The table below lists Poisson's ratio, density and longitudinal speed of sound for 16 crystals of space group P3m1 that contain carbon, calculated with MACE-MPA-0 in MACE.

| crystal | Poisson's ratio | density (g/cm³) | longitudinal speed of sound (km/s) |
|---|---|---|---|
| VSi3C4 | 0.276 | 3.53 | 9.79 |
| Zr2NbSiC4 | 0.399 | 5.01 | 6.28 |
| HfMoC | 0.382 | 11.60 | 4.97 |
| SrZrCO | 0.385 | 4.52 | 5.26 |
| TaNbCrC3 | 0.271 | 9.67 | 7.41 |
| TiNbWC3 | 0.278 | 9.40 | 7.64 |
| HfTi3Al2C2 | 0.241 | 5.69 | 6.59 |
| CrMoCN | 0.315 | 7.82 | 8.33 |
| TaCrWC | 0.348 | 13.40 | 4.73 |
| TiCrC | 0.308 | 5.53 | 7.45 |
| TiNb4CN4 | 0.340 | 7.45 | 8.11 |
| TaSi3C4 | 0.276 | 5.63 | 7.75 |
| Ge7Sn2C3 | 0.368 | 5.61 | 3.67 |
| Ti2NbCN2 | 0.257 | 6.22 | 8.92 |
| GeSn2C | 0.337 | 6.02 | 4.02 |
| V3Ge2Sn2C3 | 0.395 | 5.76 | 4.59 |

The highest density in the table belongs to TaCrWC (13.40 g/cm³), the lowest to VSi3C4 (3.53 g/cm³). Across these crystals, the Poisson's ratio does not follow the density in any obvious way. The 3 crystals that contain tantalum have a mean density of 9.57 g/cm³, the others one of 6.47 g/cm³.